None of the numbers in this table were measured. They are the formation energy and lattice parameter a of 9 crystals with the spinel structure that contain sulfur, computed with SevenNet-0 in SevenNet. One column is different in kind: the mean atomic mass is simply worked out from the formula of each crystal.

```
crystal  formation energy (eV/atom)  mean atomic mass (u)    a (Å)
Sc2CdS4                      −1.582                    47  10.8309
Cr2CdS4                      −0.727                    49  10.3300
LiMn2S4                      −0.741                    35   9.8510
Y2CdS4                       −1.676                    60  11.3139
Cr2NiS4                      −0.664                    42   9.6820
ZnIn2S4                      −0.605                    60  10.7492
La2CdS4                      −1.663                    74  11.8149
Cr2FeS4                      −0.591                    41   9.8150
MgIn2S4                      −0.795                    55  10.8816
```

As a rule of thumb, the formation energy runs against the lattice parameter a here. A crystal whose lattice parameter a is larger mostly has a formation energy that is lower. The tendency does not hold everywhere. Compared with LiMn2S4, ZnIn2S4 has a larger lattice parameter a (10.7492 Å against 9.8510 Å) but a higher formation energy (−0.605 eV/atom against −0.741 eV/atom). Sc2CdS4 and MgIn2S4 are a near match in lattice parameter a (10.8309 Å and 10.8816 Å) but not in formation energy, which is −1.582 eV/atom for Sc2CdS4 and −0.795 eV/atom for MgIn2S4.